Sheets that contain bromine, calculated band gap and effective hole mass

Entries: 11 sheets that contain bromine. For each, band gap and effective hole mass as calculated with rev-vdW-DF2 (VASP 6.6.1).

```
crystal	form	band gap (eV)	hole mass (mₑ)
CrBr3	2 layers	1.42	2.56
In2IBr	single layer	1.95	0.39
BiBr3	single layer	2.92	2.44
Ge2PBr	single layer	1.22	0.53
Ni2BrCl3	2 layers	0.64	0.92
CdSnI3Br	single layer	1.80	0.83
In2BrCl	3 layers	1.31	0.26
AlTlBr4	single layer	2.66	0.64
MoBr2O2	single layer	1.08	1.14
Al2InTlBr8	2 layers	2.29	0.86
InBr	3 layers	1.32	0.24
```

Range of effective hole mass: from 0.24 mₑ for InBr to 2.56 mₑ for CrBr3. Band gap versus effective hole mass: no discernible pattern. 4 crystals contain indium. Their mean effective hole mass is 0.44 mₑ, against 1.29 mₑ for the rest.